**Computed formation energy, volume per atom and band gap for crystals of space group I-4m2 that contain sulfur**

The values in this table come from r2SCAN calculations in the unnamed code and cover the formation energy, volume per atom and band gap of 11 crystals of space group I-4m2 that contain sulfur.

| crystal | formation energy (eV/atom) | volume per atom (Å³) | band gap (eV) |
|---|---|---|---|
| Mg2ZnSe2S | -1.313 | 23.87 | 2.753 |
| Mg2Zn3SeS4 | -1.206 | 21.39 | 2.962 |
| Sc2GeTe2S2 | -1.153 | 25.23 | 0.260 |
| Mg5Te4S | -1.153 | 31.20 | 2.805 |
| YNbSiGeS8 | -0.956 | 21.97 | 0.845 |
| Cd5TeS4 | -0.752 | 27.16 | 0.906 |
| Cd5TeSe2S2 | -0.732 | 28.56 | 0.931 |
| Cd3Hg2SeS4 | -0.586 | 26.31 | 0.502 |
| GeBi2Te2S2 | -0.062 | 29.90 | 0.000 |
| GeSb2Te2S2 | 0.016 | 28.17 | 0.000 |
| GeAs2Te2S2 | 0.127 | 24.55 | 0.000 |

Ranking the crystals by band gap and by formation energy gives broadly opposite orders, with a larger band gap usually meaning a lower formation energy. Counter to this tendency, the formation energy of Cd5TeSe2S2 (-0.732 eV/atom) is higher than that of Sc2GeTe2S2 (-1.153 eV/atom), even though the band gap of Cd5TeSe2S2 is larger (0.931 eV vs 0.260 eV). For the 3 crystals that contain magnesium, the mean band gap comes to 2.840 eV. The remaining crystals average 0.430 eV.